Crystals that contain ruthenium: elastic constant C33, Poisson's ratio and basal-plane Drude plasma energy

We calculated the elastic constant C33, Poisson's ratio and basal-plane Drude plasma energy of 10 crystals that contain ruthenium with PBEsol. The runs were done in the unnamed plane-wave code. The table shows the results.

| crystal | C33 (GPa) | Poisson's ratio | basal-plane Drude plasma energy (eV) |
|---|---|---|---|
| NbCuPtRu (P4mm) | 431 | 0.3446 | 2.890 |
| TiAlRu (I4mm) | 209 | 0.3022 | 3.042 |
| TiAgRuW (P4mm) | 171 | 0.3308 | 4.070 |
| TiIrRuW (P4mm) | 304 | 0.3529 | 5.020 |
| TiNbRu2 (P4/mmm) | 341 | 0.3352 | 5.199 |
| Ti2Ru3W (P4/mmm) | 389 | 0.3116 | 5.266 |
| Al3NiCuRu (P4mm) | 223 | 0.2843 | 5.551 |
| Al2CuRu (P4/mmm) | 255 | 0.2742 | 5.878 |
| AlRhRuW (P4mm) | 339 | 0.2832 | 6.177 |
| Al2CuRu3 (P4/mmm) | 307 | 0.2958 | 6.550 |

The Poisson's ratio is highest for TiIrRuW (0.3529) and lowest for Al2CuRu (0.2742). The Poisson's ratio and the basal-plane Drude plasma energy tend to move in opposite directions. A higher Poisson's ratio mostly goes with a lower basal-plane Drude plasma energy.

Compare TiNbRu2 and TiAlRu. TiNbRu2 has a higher Poisson's ratio, 0.3352 against 0.3022. Yet its basal-plane Drude plasma energy is higher, 5.199 eV against 3.042 eV. Split the table into the 5 crystals that contain aluminium and the rest. The mean Poisson's ratio is 0.2879 for the first group and 0.3350 for the second.